**Density and volume per atom of elemental crystals**

The table below lists the density and volume per atom of 9 elemental crystals, as calculated with BLYP+D4 in the unnamed plane-wave code.

```
crystal        density (g/cm³)  volume per atom (Å³)
Re (P6_3/mmc)            20.72                 14.92
Pt (fcc)                 20.71                 15.64
Pd (bcc)                 11.39                 15.51
Pb (bcc)                 10.94                 31.45
Co (P-3m1)                9.14                 10.71
Sn (I4_1/amd)             6.94                 28.41
I (I4/mmm)                5.49                 38.42
Sr (I4_1/amd)             2.78                 52.38
Ca (bcc)                  1.66                 40.02
```

The density ranges from 1.66 g/cm³ for Ca to 20.72 g/cm³ for Re. As the volume per atom increases, the density mostly decreases. Pt and Co form an exception: with volume per atom values of 15.64 Å³ and 10.71 Å³, the density of Pt (20.71 g/cm³) is higher than that of Co (9.14 g/cm³). The mean atomic mass of Pt is 195.1 u, whereas that of Co is 58.9 u. This difference outweighs the larger volume per atom of Pt and makes it the denser crystal. Although the volume per atom is almost equal for Pt (15.64 Å³) and Pd (15.51 Å³), the density differs markedly, at 20.71 g/cm³ against 11.39 g/cm³.